## Overview of arsenic-doped crystals with calculated maximum gap near the Fermi level and distance to the site's neighbours

We calculate the maximum gap near the Fermi level and distance to the site's neighbours of 15 arsenic-doped crystals with GFN1-xTB, using tblite, and collect the values in the table below.

```
crystal   crystal structure                                                                 defect  max. gap near the Fermi level (eV)  mean distance to neighbours (Å)
BN              zinc blende                                             As-doped, cell of 54 atoms                               8.274                            1.846
SiC7                  P-42m      As-doped, −1% biaxial strain in the (001) plane, cell of 32 atoms                               3.474                            1.813
C                   diamond    As-doped, +0.5% biaxial strain in the (111) plane, cell of 32 atoms                               3.257                            1.811
BP                 wurtzite                                             As-doped, cell of 36 atoms                               2.568                            2.031
SiC                wurtzite   As-doped, +1.5% biaxial strain in the (0001) plane, cell of 36 atoms                               2.032                            2.274
WSe2                      –                                      As-doped, sheet, cell of 36 atoms                               1.905                            2.510
MoSe2                     –                                      As-doped, sheet, cell of 36 atoms                               1.304                            2.557
WMoSe2S2               P3m1                                             As-doped, cell of 48 atoms                               1.046                            2.601
MoS2               P6_3/mmc  As-doped, +0.75% biaxial strain in the (0001) plane, cell of 24 atoms                               0.917                            2.635
MoSeS                   R3m     As-doped, −3% biaxial strain in the (0001) plane, cell of 36 atoms                               0.668                            2.674
WSeS                   C2/m                                             As-doped, cell of 24 atoms                               0.624                            2.516
TiS2                      –                                      As-doped, sheet, cell of 36 atoms                               0.491                            2.571
WMoS4                 P-6m2                                             As-doped, cell of 24 atoms                               0.449                            2.540
SiGe                   Pmma                                             As-doped, cell of 32 atoms                               0.317                            2.518
Si3Ge2                  R3m                                             As-doped, cell of 40 atoms                               0.211                            2.554
```

As-doped MoSeS has the largest distance to the site's neighbours in the table, at 2.674 Å, and As-doped C the smallest, at 1.811 Å. In general, the maximum gap near the Fermi level falls as the distance to the site's neighbours rises, although not in every case. As-doped WMoSe2S2 departs from this tendency: its distance to the site's neighbours is larger than that of As-doped SiGe (2.601 Å against 2.518 Å), yet its maximum gap near the Fermi level is larger (1.046 eV against 0.317 eV). For As-doped BN and As-doped SiC7, the maximum gap near the Fermi level differs clearly (8.274 eV and 3.474 eV), although the distance to the site's neighbours is nearly the same (1.846 Å and 1.813 Å).